We calculated density and density of states near the Fermi level for 12 crystals that contain rhodium. All values come from AM05 calculations carried out in SIESTA.

```
crystal   structure  density (g/cm³)  DOS within 0.2 eV of the Fermi level (states/eV per atom)
Pt3Rh          Cmmm            19.65                                                       1.81
Ni2AgRh        P3m1            10.51                                                       1.53
AlRh2        I4/mmm             9.61                                                       1.18
AgRhRu2        P3m1            12.07                                                       1.06
RhRu           P2/m            12.64                                                       1.05
TiRh           R-3m             8.44                                                       1.00
GaRh5P       P4/mmm            10.57                                                       0.78
Cu2AgRh      P4/mmm            10.65                                                       0.61
Al2NiRh     Heusler             7.09                                                       0.60
Rh3Pb2S2       R-3m             9.93                                                       0.53
Al2CuRh     Heusler             6.95                                                       0.35
AlRh      CsCl type             8.19                                                       0.26
```

In most pairs of crystals, the one with the higher density of states near the Fermi level also has the higher density. The comparison of AlRh2 with Cu2AgRh runs against the tendency: the density of states near the Fermi level of AlRh2 is higher (1.18 states/eV per atom against 0.61 states/eV per atom), whereas its density is lower (9.61 g/cm³ against 10.65 g/cm³). The 4 crystals that contain aluminium have a mean density of 7.96 g/cm³, compared with 11.81 g/cm³ for the others. Of all the entries, Pt3Rh reaches the highest density and Al2CuRh the lowest, with 19.65 g/cm³ and 6.95 g/cm³ respectively.